### The distance to the site's neighbours and density of states near the Fermi level of point defects in crystals that contain boron

Using GPAW and PBE, we obtained the distance to the site's neighbours and density of states near the Fermi level of 12 point defects in crystals that contain boron, listed in the table that follows.

```
crystal,crystal structure,defect,mean distance to neighbours (Å),DOS within 0.4 eV of the Fermi level (states/eV per atom)
Co2B,I4/mcm,"C-doped, cell of 24 atoms",2.13,1.019
MgFeB4,P6/mmm,"Mn-doped, cell of 24 atoms",2.42,0.443
Ta2VB6,R-3m,"Mo-doped, cell of 36 atoms",2.43,0.410
TaB2,P6/mmm,"12.5% P, +0.75% biaxial strain in the (0001) plane",1.91,0.393
FeB4,Pnnm,"Mo-doped, cell of 40 atoms",2.23,0.343
ZrTaB2,R-3m,12.5% Cl,2.51,0.318
YB2,P6/mmm,6.25% C,1.86,0.310
InB3Sb2P2,Pm,25% Se,2.03,0.243
Be2B,antifluorite,"Ni-doped, cell of 48 atoms",1.96,0.241
TaZnB4,Pmmm,12.5% C,1.69,0.213
InBP2,R3m,"Pb-doped, cell of 28 atoms",2.59,0.170
AlInB2P4,R3m,"Ge-doped, cell of 32 atoms",2.43,0.105
```

Looking at the density of states near the Fermi level, the largest value belongs to C-doped Co2B (1.019 states/eV per atom) and the smallest to Ge-doped AlInB2P4 (0.105 states/eV per atom). Comparing the density of states near the Fermi level with the distance to the site's neighbours, no clear trend emerges across these crystals. Of the crystals listed, 3 contain indium. Their density of states near the Fermi level averages 0.173 states/eV per atom, against 0.410 states/eV per atom for the remaining ones.